Calculations with PBE in CP2K supplied the maximum atomic spin moments shown for the 9 crystals that contain molybdenum in this table. The crystal structures used here had been relaxed beforehand with PBE+D3(BJ). Unlike the other columns, the mean atomic mass comes from the formula alone and not from the calculations.

```
crystal            mean atomic mass (u)  max. spin moment of an atom (μB)
ReW2MoSe8 (P-6m2)                106.80                               0.3
ReMoSe4 (P-6m2)                   99.67                               0.2
VW2MoSe8 (P-6m2)                  95.53                               1.2
VMoTe2S2 (P-6m2)                  77.70                               0.6
Hf2MoS6 (C2/m)                    71.70                               0.0
TaReMo2S8 (P3m1)                  67.96                               0.2
VWMo2S8 (P-6m2)                   56.93                               0.0
V2WMoS8 (P3m1)                    53.18                               1.0
V2WMoS8 (P-6m2)                   53.18                               0.9
```

Across these crystals, knowing the mean atomic mass says little about the maximum atomic spin moment.

Whether every one of these crystals can be synthesised is not something these calculations reveal, and some are known only as hypothetical structures.